### Table of electron affinity, band gap and ionisation energy: films with (11-20) faces

I used GPAW 26.7.0 with HSE06@PBE to calculate the electron affinity, band gap and ionisation energy of the 8 films with (11-20) faces in this table. I did not relax the structures with the method used for these numbers. They were relaxed with LDA first.

| crystal | crystal structure | film | electron affinity (eV) | band gap (eV) | ionisation energy (eV) |
|---|---|---|---|---|---|
| MgCdS2(11-20) | P3m1 | 8.1 Å | 3.4 | 3.6 | 7.01 |
| ZnCdSe2(11-20) | P3m1 | 6.1 Å | 3.5 | 2.9 | 6.43 |
| Zr2SN2(11-20) | P6_3/mmc | 7.1 Å | 3.5 | 2.7 | 6.22 |
| ZnSiN2(11-20) | R3m | 9.1 Å | 3.7 | 2.6 | 6.30 |
| Al2AsP(11-20) | P3m1 | 7.8 Å | 3.6 | 2.5 | 6.09 |
| Ga3AsP2(11-20) | P3m1 | 3.9 Å | 3.4 | 2.4 | 5.85 |
| In3AsP2(11-20) | P3m1 | 4.2 Å | 3.3 | 2.3 | 5.61 |
| Pb3TeSeS(11-20) | P3m1 | 6.4 Å | 3.9 | 0.8 | 4.68 |

The band gap ranges from 0.8 eV for Pb3TeSeS(11-20) to 3.6 eV for MgCdS2(11-20). Sorting by band gap roughly sorts by ionisation energy too, since larger band gaps tend to come with higher ionisation energies. An exception is Zr2SN2(11-20): its band gap is larger than that of ZnSiN2(11-20) (2.7 eV against 2.6 eV), yet its ionisation energy is lower (6.22 eV against 6.30 eV).